**Change in volume per atom and substitution energy of aluminium-doped crystals**

Below are change in volume per atom and substitution energy of 8 aluminium-doped crystals, calculated with PBEsol using the unnamed plane-wave code.

```
crystal  crystal structure                      defect  change in volume (%)  substitution energy (eV)
Sb                    R-3m  Al-doped, cell of 32 atoms                -1.185                      0.36
InTe             rock salt  Al-doped, cell of 32 atoms                -0.862                      0.16
Nb                     bcc  Al-doped, cell of 32 atoms                -0.496                     -0.78
GaAg3           Cu3Au type  Al-doped, cell of 32 atoms                -0.188                     -0.24
NbSiAs              P4/nmm  Al-doped, cell of 24 atoms                 0.062                      0.86
Zr5Si3            P6_3/mcm  Al-doped, cell of 48 atoms                 0.493                      1.45
RuWSi                P-62m  Al-doped, cell of 27 atoms                 0.514                      1.24
SiO2                C222_1  Al-doped, cell of 36 atoms                 4.364                      2.64
```

On the whole, substitution energy follows change in volume per atom: where the change in volume per atom is larger, the substitution energy tends to be higher. Al-doped Nb and Al-doped Sb go against this: Al-doped Nb has the larger change in volume per atom of the two (-0.496 % against -1.185 %), yet its substitution energy is lower, -0.78 eV against 0.36 eV. Of all entries, Al-doped SiO2 has the highest substitution energy (2.64 eV) and Al-doped Nb the lowest (-0.78 eV). Each defect is neutral, and atoms added or removed are exchanged with the pure elements.